## Crystals of space group P-3m1 that contain oxygen: minimum direct gaps

Using PBE in PySCF, we obtained the minimum direct gaps of 6 crystals of space group P-3m1 that contain oxygen. The table shows them. Before these calculations, all structures had been relaxed with r2SCAN. The column for mean atomic mass is derived from the formula rather than calculated.

| crystal | minimum direct gap (eV) | mean atomic mass (u) |
|---|---|---|
| Hf2SnO6 | 3.222 | 63.5 |
| ZrHf2O6 | 3.813 | 60.5 |
| Hf2TiO6 | 2.017 | 55.6 |
| LaLuSc2O6 | 3.095 | 50.0 |
| LaYSc2O6 | 3.231 | 41.4 |
| LaSc2AlO6 | 3.128 | 35.2 |

In this table, mean atomic mass and minimum direct gap show no clear relation. The minimum direct gap ranges from 2.017 eV for Hf2TiO6 to 3.813 eV for ZrHf2O6.